### Band gaps in crystals that contain selenium, calculated values

Below are 10 crystals that contain selenium. The columns give their band gaps. These values come from B3LYP calculations in VASP. Before these calculations, the structures had been relaxed with PBE. The mean atomic mass does not come from the calculations. The formula fixes it.

| crystal | structure | band gap (eV) | mean atomic mass (u) |
|---|---|---|---|
| Zn2CdHgSe4 | P3m1 | 1.276 | 95.0 |
| Sc2GeTe2Se2 | Imm2 | 1.522 | 82.2 |
| RbKSeBr6 | I-4m2 | 2.989 | 75.9 |
| ZrTiSe4 | P2_1/m | 1.558 | 75.8 |
| GaCuSe2 | I-42d | 1.419 | 72.8 |
| GaCuSeS | I2_12_12_1 | 1.832 | 61.1 |
| Zn4SeS3 | P3m1 | 2.853 | 54.6 |
| KNa3Se2 | P-4m2 | 3.307 | 44.3 |
| SnSe2O6 | Pa-3 | 4.504 | 41.4 |
| Sc2SeO2 | I4/mmm | 2.489 | 40.2 |

Crystals with a higher mean atomic mass mostly have a smaller band gap. This is a tendency, not a strict rule. RbKSeBr6 and GaCuSeS go against this tendency. RbKSeBr6 has the higher mean atomic mass, 75.9 u against 61.1 u. Yet its band gap is larger, 2.989 eV against 1.832 eV.